**Point defects in crystals that contain tantalum: substitution energy and maximum gap near the Fermi level**

This page collects the calculated substitution energy and maximum gap near the Fermi level of 9 point defects in crystals that contain tantalum, obtained with PBEsol in SIESTA 5.4.2.

| crystal | crystal structure | defect | substitution energy (eV) | max. gap near the Fermi level (eV) |
|---|---|---|---|---|
| MgTa2O6 | P4_2/mnm | Hf-doped, cell of 36 atoms | 0.590 | 2.987 |
| ScTa2AlO8 | Imm2 | Nb-doped, cell of 36 atoms | 0.817 | 2.418 |
| Ta2O5 | C2/m | F-doped, cell of 28 atoms | 1.165 | 3.181 |
| TaCu3Se4 | P-43m | Sb-doped, cell of 32 atoms | 2.159 | 1.332 |
| LiTaGeO5 | C2/c | Bi-doped, cell of 32 atoms | 3.424 | 2.321 |
| LaMg2TaO6 | R-3 | Ba-doped, cell of 40 atoms | 3.963 | 3.974 |
| TaNbO5 | P2/m | N-doped, cell of 28 atoms | 4.587 | 1.178 |
| La2TaNbO8 | C2 | As-doped, cell of 24 atoms | 7.486 | 1.188 |
| Y2TaNbO8 | C2 | P-doped, cell of 24 atoms | 7.535 | 0.850 |

Of all entries, Ba-doped LaMg2TaO6 has the largest maximum gap near the Fermi level (3.974 eV) and P-doped Y2TaNbO8 the smallest maximum gap near the Fermi level (0.850 eV). On the whole, the substitution energy is lower where the maximum gap near the Fermi level is larger. Ba-doped LaMg2TaO6 and Nb-doped ScTa2AlO8 are an exception. With 3.974 eV against 2.418 eV, Ba-doped LaMg2TaO6 has the larger maximum gap near the Fermi level, yet its substitution energy of 3.963 eV is higher than the 0.817 eV of Nb-doped ScTa2AlO8. Compare N-doped TaNbO5 and As-doped La2TaNbO8: nearly equal maximum gap near the Fermi level (1.178 eV, 1.188 eV), clearly different substitution energy (4.587 eV, 7.486 eV). Only neutral defects are considered, and the pure elements serve as the source and sink for exchanged atoms.